### Crystals that contain hafnium: minimum direct gaps

This section collects minimum direct gaps for 13 crystals that contain hafnium. The values are results of GLLB-SC calculations carried out with GPAW. The crystal structures used here had been relaxed beforehand with PBE. Unlike the other columns, the mean atomic mass is taken from the formula and not from the calculations.

| crystal | minimum direct gap (eV) | mean atomic mass (u) |
|---|---|---|
| Hf2H4SeS (P4/mmm) | 1.40 | 59.01 |
| Zr2HfGeO8 (P-4m2) | 2.53 | 46.80 |
| HfGe2N4 (Pm) | 2.63 | 54.25 |
| Hf3N4 (Fd-3m) | 2.65 | 84.50 |
| HfSe2 (I-42d) | 3.75 | 112.14 |
| HfPbO3 (P4mm) | 4.71 | 86.74 |
| Zr2HfTiO8 (Cm) | 5.30 | 44.73 |
| ZrHfGe2O8 (I-4) | 6.67 | 45.25 |
| Zr3HfO8 (P1) | 6.71 | 48.35 |
| Zr2HfSiO8 (I-4) | 7.27 | 43.08 |
| ZrHfSi2O8 (I-4) | 7.64 | 37.82 |
| HfSiO4 (I4_1/a) | 8.14 | 45.10 |
| HfSi2O6 (C222) | 9.32 | 36.74 |

The minimum direct gap and the mean atomic mass tend to move in opposite directions: a larger minimum direct gap usually comes with a lower mean atomic mass. An exception is found in HfPbO3 and Zr2HfGeO8. The minimum direct gap is 4.71 eV for HfPbO3 and 2.53 eV for Zr2HfGeO8, so HfPbO3 has the larger minimum direct gap, while its mean atomic mass, 86.74 u, is higher than that of Zr2HfGeO8, 46.80 u. A further exception appears for HfSe2 and Hf2H4SeS. Here HfSe2 has a larger minimum direct gap, 3.75 eV compared with 1.40 eV, but a mean atomic mass that is higher, 112.14 u compared with 59.01 u.